For this comparison I took 8 crystals of four elements and calculated their density and volume per atom with MACE-MPA-0+D3(BJ), using MACE. Unlike the other values, the mean atomic mass comes straight from the chemical formula.

```json
[
  {"crystal": "Li2TaPO6", "structure": "R-3", "mean atomic mass (u)": 32, "density (g/cm³)": 5.9, "volume per atom (Å³)": 9.0},
  {"crystal": "TaNbP2O8", "structure": "Immm", "mean atomic mass (u)": 39, "density (g/cm³)": 6.4, "volume per atom (Å³)": 10.0},
  {"crystal": "Li2TaVO6", "structure": "R-3", "mean atomic mass (u)": 34, "density (g/cm³)": 5.7, "volume per atom (Å³)": 10.0},
  {"crystal": "ZrSi4GeN8", "structure": "Pm", "mean atomic mass (u)": 28, "density (g/cm³)": 3.9, "volume per atom (Å³)": 11.8},
  {"crystal": "SiGe3N4O2", "structure": "P1", "mean atomic mass (u)": 33, "density (g/cm³)": 4.1, "volume per atom (Å³)": 13.4},
  {"crystal": "YGaInN3", "structure": "Cm", "mean atomic mass (u)": 53, "density (g/cm³)": 5.9, "volume per atom (Å³)": 14.8},
  {"crystal": "ZrHfTi2Se8", "structure": "Pm", "mean atomic mass (u)": 83, "density (g/cm³)": 6.5, "volume per atom (Å³)": 21.2},
  {"crystal": "Al2GaSb2P", "structure": "Cm", "mean atomic mass (u)": 66, "density (g/cm³)": 4.4, "volume per atom (Å³)": 25.3}
]
```

If I sort the table by volume per atom, Al2GaSb2P comes out on top at 25.3 Å³ and Li2TaPO6 at the bottom at 9.0 Å³. The volume per atom and the mean atomic mass largely move in step: the larger the one, the higher the other, as a rule. SiGe3N4O2 and TaNbP2O8 break the pattern. With 13.4 Å³, SiGe3N4O2 has the larger volume per atom (against 10.0 Å³ for TaNbP2O8), while its mean atomic mass of 33 u is lower than the 39 u of TaNbP2O8. If I separate the 4 crystals that contain oxygen from the others, their mean volume per atom comes to 10.6 Å³, compared with 18.3 Å³.